The values in the table are computed ones: the entropy at 298 K, minimum optical phonon frequency, Grüneisen parameter and bulk modulus of 7 crystals that contain iron, from PBEsol runs in VASP.

| crystal | entropy at 298 K (J/(K·mol of atoms)) | min. optical phonon at Γ (cm⁻¹) | Grüneisen parameter at 300 K | bulk modulus (GPa) |
|---|---|---|---|---|
| Ca2FeH6 (Fm-3m) | 10.70 | 214 | 1.34 | 64 |
| Sr2FeH6 (Fm-3m) | 13.27 | 140 | 1.32 | 55 |
| FeSeS (Pmn2_1) | 21.21 | 164 | 1.49 | 154 |
| BaFe2P2 (I4/mmm) | 25.92 | 105 | 1.19 | 100 |
| CaFe2As2 (I4/mmm) | 28.37 | 158 | 1.54 | 104 |
| FeTe2 (Pnnm) | 31.26 | 114 | 1.59 | 111 |
| FeTe2 (Pa-3) | 31.40 | 102 | 1.61 | 115 |

A higher bulk modulus is usually found in the crystals with a larger Grüneisen parameter, although not in every case. Compare FeTe2 (Pnnm) with FeSeS. Although FeTe2 (Pnnm) has a larger Grüneisen parameter (1.59 versus 1.49), its bulk modulus is lower (111 GPa versus 154 GPa).